Computed distance to the site's neighbours, change in volume per atom and density of states near the Fermi level for point defects in crystals that contain sulfur

The following table gives calculated values for 7 point defects in crystals that contain sulfur. The distance to the site's neighbours, change in volume per atom and density of states near the Fermi level were computed with PBE, and all runs were performed with the unnamed code.

```
crystal	crystal structure	defect	mean distance to neighbours (Å)	change in volume (%)	DOS within 0.4 eV of the Fermi level (states/eV per atom)
Co2NiS4	I4_1/amd	Pb-doped, cell of 28 atoms	2.619	6.20	0.64
Ni3S2	R32	12.5% Cl, −3% biaxial strain in the (0001) plane	2.339	1.10	0.56
Co9S8	Fm-3m	Mn-doped, cell of 34 atoms	2.322	0.42	0.50
MnCu2SnS4	I-42m	12.5% Br	2.827	5.17	0.25
Sn4Te2SeS5	Cm	16.7% I	3.214	0.70	0.18
CuAsS	Pnma	P-doped, cell of 24 atoms	2.265	-0.05	0.17
TaAgS3	Cmcm	Re-doped, cell of 30 atoms	2.527	-1.14	0.15
```

Where the change in volume per atom is larger, the density of states near the Fermi level is usually higher too. MnCu2SnS4 with 12.5% Br and Ni3S2 with 12.5% Cl form an exception: the larger change in volume per atom belongs to MnCu2SnS4 with 12.5% Br (5.17 %, compared with 1.10 %), whereas its density of states near the Fermi level (0.25 states/eV per atom) is lower than that of Ni3S2 with 12.5% Cl (0.56 states/eV per atom). Among all entries, the change in volume per atom is largest for Pb-doped Co2NiS4, with 6.20 %, and smallest for Re-doped TaAgS3, with -1.14 %.